Net spin moment per atom and density of states near the Fermi level across films that contain cobalt

vdW-DF calculations in SIESTA gave the net spin moment per atom and density of states near the Fermi level listed here for 9 films that contain cobalt. All crystal structures had been relaxed with another method, PBEsol, before these runs.

| crystal | crystal structure | film | net moment per atom (μB) | DOS within 0.2 eV of the Fermi level (states/eV per atom) |
|---|---|---|---|---|
| Fe3Co2Ni(110) | P4/mmm | 8.0 Å | 2.1 | 0.702 |
| Co2Pd(100) | Immm | 5.2 Å | 1.3 | 1.102 |
| CoNi2(0001) | CdI2 type | 12.0 Å | 1.0 | 1.269 |
| CoNi6(100) | C2/m | 5.0 Å | 0.8 | 1.472 |
| Co2Ir3(001) | – | 10 Å, Co at the surface | 0.8 | 1.330 |
| CoRu(0001) | – | 8 Å, Co at the surface | 0.8 | 1.369 |
| CoNiRu(010) | P2_1/m | 3.8 Å | 0.7 | 1.731 |
| CoNiB(110) | Fmmm | 7.1 Å | 0.3 | 0.979 |
| CoSi(110) | CsCl type | 9.7 Å | 0.2 | 0.646 |

Fe3Co2Ni(110) tops the table in net spin moment per atom with 2.1 μB, while CoSi(110) is at the bottom with 0.2 μB. There is no clear link between net spin moment per atom and density of states near the Fermi level here.